### Crystals of two elements and their density and volume per atom

Below are 8 crystals of two elements. We calculated their density and volume per atom with PBEsol, using VASP. Note the difference: the mean atomic mass is not computed. It is fixed by the formula.

| crystal | density (g/cm³) | volume per atom (Å³) | mean atomic mass (u) |
|---|---|---|---|
| CoO (NiAs type) | 7.5 | 8.3 | 37.5 |
| TaO2 (P4_2/mnm) | 10.1 | 11.7 | 71.0 |
| TaN (wurtzite) | 12.6 | 12.8 | 97.5 |
| ZnS (rock salt) | 5.1 | 15.8 | 48.7 |
| PbO (Pbcm) | 9.6 | 19.2 | 111.6 |
| ScAs (rock salt) | 5.0 | 19.9 | 59.9 |
| Na2Au (I4/mcm) | 5.4 | 24.7 | 81.0 |
| CsCl (rock salt) | 3.4 | 41.0 | 84.2 |

CoO has the smallest volume per atom of all entries. CsCl has the largest volume per atom. Crystals with a higher density tend to have a smaller volume per atom. Take TaN and CoO. The density of TaN is higher (12.6 g/cm³ vs. 7.5 g/cm³), but its volume per atom is larger (12.8 Å³ vs. 8.3 Å³). This goes against the trend. Here the volume per atom does not decide the result. TaN has more of it, yet it is the denser crystal. Its atoms weigh 97.5 u on average, those of CoO only 37.5 u. Since density is mean atomic mass over volume per atom, that is the reason. Group the crystals by whether they contain oxygen. The 3 that do have a mean volume per atom of 13.1 Å³. Those that do not have a mean of 22.8 Å³.